### Calculated formation energy and density of states near the Fermi level of crystals that contain nitrogen

Listed below are 9 crystals that contain nitrogen together with their formation energy and density of states near the Fermi level. These values were obtained from calculations with PBEsol performed in Quantum ESPRESSO.

```
crystal           formation energy (eV/atom)  DOS within 0.2 eV of the Fermi level (states/eV per atom)
HfMo3N4 (P4/mmm)                       −0.69                                                      0.633
Hf2Nb2N3 (R3m)                         −1.27                                                      0.541
TaNb2N3 (I4/mmm)                       −1.17                                                      0.448
Ta3VCN3 (P3m1)                         −1.09                                                      0.422
HfTi4N5 (R-3m)                         −1.94                                                      0.415
HfNbMo2N4 (P2/m)                       −1.03                                                      0.407
Zr2HfNb2N5 (R3m)                       −1.67                                                      0.364
Hf3Nb2N5 (C2/m)                        −1.68                                                      0.314
GaIn2As2N (P3m1)                       −0.06                                                      0.108
```

For these crystals, the density of states near the Fermi level was not a useful guide to the formation energy, as the two showed no clear relation. Among these crystals, GaIn2As2N had the lowest density of states near the Fermi level (0.108 states/eV per atom) and HfMo3N4 the highest (0.633 states/eV per atom). The density of states near the Fermi level was almost equal for Ta3VCN3 (0.422 states/eV per atom) and HfTi4N5 (0.415 states/eV per atom), whereas the formation energy was −1.09 eV/atom for the former and −1.94 eV/atom for the latter.